Gathered in the table are 9 crystals of space group I4_1md, together with their Poisson's ratio and Grüneisen parameter as calculated with UPET using PET-OMAD-S.

```
crystal	Poisson's ratio	Grüneisen parameter at 300 K
NbN	0.2411	1.62
TaN	0.2418	1.77
LaAlGe	0.2645	2.12
TaP	0.2720	1.51
NbP	0.2758	1.56
RuSiO4	0.2854	1.16
HfGeO4	0.3001	1.13
HfSnO4	0.3342	0.76
MoAs	0.3377	1.56
```

On the whole, the Grüneisen parameter and the Poisson's ratio move in opposite directions: where the Grüneisen parameter is larger, the Poisson's ratio is usually lower. A counterexample is provided by MoAs, whose Grüneisen parameter is larger than that of RuSiO4 (1.56 against 1.16) while its Poisson's ratio is higher (0.3377 against 0.2854). Those 3 crystals in the table that contain oxygen show a mean Grüneisen parameter of 1.02, the rest one of 1.69.